For 13 crystals that contain tin, the density and mean nearest-neighbour distance were calculated with LDA, using VASP 6.6.1. The values are collected below. Unlike the other columns, the mean atomic mass comes from the formula, not from the calculations.

```
crystal              structure  density (g/cm³)  mean atomic mass (u)  mean nearest-neighbour distance (Å)
Si3SnO8                   P3m1              2.4                 27.58                                1.626
HfSiSnO6                    P2              4.0                 46.81                                1.750
Ti4ZnSnN2                P-6m2              6.4                 50.45                                2.246
ZrSnO3        cubic perovskite              6.2                 51.59                                2.221
Ti2SnPbO6               P4/mmm              7.4                 51.76                                2.097
ZnSnN2                  Pca2_1              6.7                 53.03                                2.013
BaSr2Sn3O9              P4/mmm              6.7                 54.18                                2.190
CdSnO3                    C2/m              6.9                 55.82                                2.035
Sn2SeS3                     Cm              5.1                 68.76                                2.588
Cu2ZnSnSe4                 I-4              5.9                 78.38                                2.397
SiSn2                     P3m1              5.0                 88.50                                2.623
GeSn2PbSe2S2            P4/mmm              6.4                 92.41                                2.787
InCuAgSn                  P3m1              8.4                101.24                                2.580
```

The mean nearest-neighbour distance is largest for GeSn2PbSe2S2 (2.787 Å) and smallest for Si3SnO8 (1.626 Å). In most cases a crystal whose mean nearest-neighbour distance is larger than another's also has a mean atomic mass that is higher.

One case against the tendency: Ti4ZnSnN2 has a mean nearest-neighbour distance of 2.246 Å and CdSnO3 one of 2.035 Å, but the mean atomic mass of Ti4ZnSnN2 (50.45 u) is lower than that of CdSnO3 (55.82 u). ZrSnO3 and ZnSnN2 likewise do not follow the pattern. ZrSnO3 has a larger mean nearest-neighbour distance than ZnSnN2 (2.221 Å and 2.013 Å), while its mean atomic mass is lower, at 51.59 u for ZrSnO3 and 53.03 u for ZnSnN2. Calculations of this kind do not show whether all of these crystals can be made. Some of them exist only on paper.